The band gaps of 6 crystals of space group Cmc2_1, calculated at the LDA level with GPAW 26.7.0, are listed in the table. The crystal structures had been relaxed beforehand with r2SCAN. Unlike the other quantities, the mean atomic mass is fixed by the chemical formula and requires no calculation.

```
crystal     mean atomic mass (u)  band gap (eV)
Zn2CdTe3                   104.3          0.833
Zn2CdSeS2                   64.4          1.256
Zn2CdSe3                    80.0          0.805
NbBiO4                      61.0          2.131
Na6ZnSe2S2                  38.7          1.689
Zn2CdS3                     56.6          1.518
```

A broad inverse correlation between mean atomic mass and band gap is observed, with a higher mean atomic mass mostly going together with a smaller band gap. One counterexample is found in Zn2CdTe3, whose mean atomic mass is higher than that of Zn2CdSe3 (104.3 u against 80.0 u) while its band gap is larger (0.833 eV against 0.805 eV). For the series Zn2CdS3 1.518 eV, Zn2CdSe3 0.805 eV, Zn2CdTe3 0.833 eV, obtained by moving one element down its group, the steps in band gap do not all have the same sign. The band gaps range from 0.805 eV for Zn2CdSe3 to 2.131 eV for NbBiO4. It is known that LDA tends to give band gaps below the measured values.